We calculated the mean nearest-neighbour distance and density of 15 crystals that contain silicon. The method was PET-MAD-S 1.6+D3(BJ), and the program was UPET. The results are in the table. We did not calculate the mean atomic mass. We read it off the chemical formula.

```
crystal            mean nearest-neighbour distance (Å)  density (g/cm³)  mean atomic mass (u)
SiPbO4 (I-4m2)                                   1.840              6.9                  49.9
SiSnS4 (P-4m2)                                   2.283              3.3                  45.8
SiC3 (P-4m2)                                     1.686              3.4                  16.0
ZrSiGe2O8 (Cmmm)                                 1.856              5.6                  32.7
BaZrSi3O9 (P-6c2)                                1.731              3.8                  32.6
TiSi2O6 (C2)                                     1.637              2.7                  22.2
Zr3SiO8 (P2/m)                                   1.954              5.2                  35.8
ZrSi4GeN8 (Pm)                                   1.755              3.9                  27.7
SiO2 (C222_1)                                    1.607              2.3                  20.0
BaSiN2 (R3m)                                     1.918              5.2                  48.4
Ru4Si3Ge (R3)                                    2.386              8.9                  70.1
RuSi (P2_13)                                     2.375              8.3                  64.6
ZrSi3O8 (Fmm2)                                   1.634              2.1                  25.3
Si3C3N8 (R-3m)                                   1.622              4.1                  16.6
Si2GeSnO8 (Cmmm)                                 1.816              5.7                  31.3
```

- The mean nearest-neighbour distance ranged from 1.607 Å for SiO2 to 2.386 Å for Ru4Si3Ge.
- A larger mean nearest-neighbour distance generally went with a higher mean atomic mass. This was a tendency, not a strict rule.
- Zr3SiO8 went against this. Its mean nearest-neighbour distance was larger than that of SiPbO4 (1.954 Å against 1.840 Å). Yet its mean atomic mass was lower: 35.8 u against 49.9 u.